### Maximum gap near the Fermi level and maximum atomic spin moment of point defects in crystals that contain germanium from calculation

Here I collect 10 point defects in crystals that contain germanium and give their maximum gap near the Fermi level and maximum atomic spin moment, each calculated with PBE using GPAW.

<table>
<tr><th>crystal</th><th>crystal structure</th><th>defect</th><th>max. gap near the Fermi level (eV)</th><th>max. spin moment of an atom (μB)</th></tr>
<tr><td>Si2Ge3SnN8</td><td>Pm</td><td>Cu interstitial, cell of 29 atoms</td><td>1.13</td><td>0.433</td></tr>
<tr><td>GeO2</td><td>P4_2/mnm</td><td>F interstitial, cell of 25 atoms</td><td>1.16</td><td>0.398</td></tr>
<tr><td>Si5GeN8</td><td>I-4</td><td>N vacancy (next to 1 Ge and 2 Si), cell of 27 atoms</td><td>1.22</td><td>0.164</td></tr>
<tr><td>Si3GeSn4O16</td><td>Imm2</td><td>Sn vacancy (site 3 of 4), cell of 23 atoms</td><td>1.62</td><td>0.352</td></tr>
<tr><td>Si5Ge7N16</td><td>P1</td><td>C-doped, cell of 28 atoms</td><td>1.94</td><td>0.243</td></tr>
<tr><td>SiGeS4</td><td>I-4</td><td>B-doped, cell of 30 atoms</td><td>2.12</td><td>0.101</td></tr>
<tr><td>MgZnGe2O6</td><td>Pmc2_1</td><td>Zn vacancy, cell of 39 atoms</td><td>2.20</td><td>0.209</td></tr>
<tr><td>Si3Ge3N8</td><td>P31c</td><td>N vacancy (next to 3 Si), cell of 27 atoms</td><td>2.26</td><td>0.105</td></tr>
<tr><td>Mg2SiGeO6</td><td>R3</td><td>In-doped, cell of 40 atoms</td><td>3.67</td><td>0.055</td></tr>
<tr><td>Si2GeO6</td><td>C2</td><td>Al-doped, cell of 36 atoms</td><td>4.45</td><td>0.094</td></tr>
</table>

I find the largest maximum gap near the Fermi level for Al-doped Si2GeO6, 4.45 eV, and the smallest for the Cu interstitial in Si2Ge3SnN8, 1.13 eV. A larger maximum atomic spin moment usually goes with a smaller maximum gap near the Fermi level here. The tendency does not hold for C-doped Si5Ge7N16 and the N vacancy in Si5GeN8. The maximum atomic spin moment of C-doped Si5Ge7N16 is 0.243 μB and that of the N vacancy in Si5GeN8 is 0.164 μB, but the maximum gap near the Fermi level of C-doped Si5Ge7N16, 1.94 eV, is larger than the 1.22 eV of the N vacancy in Si5GeN8.